# Crystals that contain phosphorus: density of states near the Fermi level, mean nearest-neighbour distance and density

Below are 9 crystals that contain phosphorus. Their density of states near the Fermi level, mean nearest-neighbour distance and density come from calculations with PBE+D3(BJ) in GPAW 26.7.0.

```
crystal            DOS within 0.2 eV of the Fermi level (states/eV per atom)  mean nearest-neighbour distance (Å)  density (g/cm³)
TaPC2 (R3m)                                                              0.7                               1.8594              8.5
TaFeP2I2 (P-6m2)                                                         0.6                               2.5573              7.4
Mo2PSe2 (R-3m)                                                           0.8                               2.4831              7.0
TaMoP2Cl2 (P-6m2)                                                        0.7                               2.4900              6.6
TaSbP2I2 (P-6m2)                                                         0.5                               2.7759              6.4
GaP (WC type)                                                            0.4                               2.5858              4.9
CoP4 (Immm)                                                              0.5                               2.3203              4.3
TiPBr (Pmmn)                                                             0.2                               2.4789              4.1
ZrTiP2Cl2 (Pmm2)                                                         0.2                               2.4967              3.5
```

We split the table into two groups. The 4 crystals that contain tantalum have a mean density of states near the Fermi level of 0.6 states/eV per atom. The others average 0.4 states/eV per atom. In most cases, a higher density of states near the Fermi level goes with a higher density. There may be exceptions. An exception is Mo2PSe2. Its density of states near the Fermi level is higher than that of TaPC2, at 0.8 states/eV per atom against 0.7 states/eV per atom. Its density is lower, though, at 7.0 g/cm³ against 8.5 g/cm³.